For 8 films with (100) faces, we calculated the work function and density of states near the Fermi level with optPBE-vdW, using VASP. The results are collected in the table below. The crystal structures had been relaxed with r2SCAN before these calculations.

```
crystal        crystal structure    film  work function (eV)  DOS within 0.2 eV of the Fermi level (states/eV per atom)
GaNi7P2(100)              I4/mmm   3.6 Å                 4.9                                                      0.925
BaPt4Si4(100)               I4/m  16.9 Å                 4.4                                                      0.345
WMo8(100)                 I4/mmm   9.4 Å                 4.1                                                      0.966
BaAg2Ge2(100)             I4/mmm   9.1 Å                 3.8                                                      0.439
Ba2Cu3O5(100)               Cmmm   5.9 Å                 3.8                                                      0.334
Nb5W2(100)                I4/mmm   4.8 Å                 3.8                                                      0.920
Sc5GeTe4(100)               I4/m   9.1 Å                 3.5                                                      0.695
LaTiO3(100)                 Pnma  11.2 Å                 3.0                                                      0.461
```

The density of states near the Fermi level and the work function vary largely independently of each other across the table.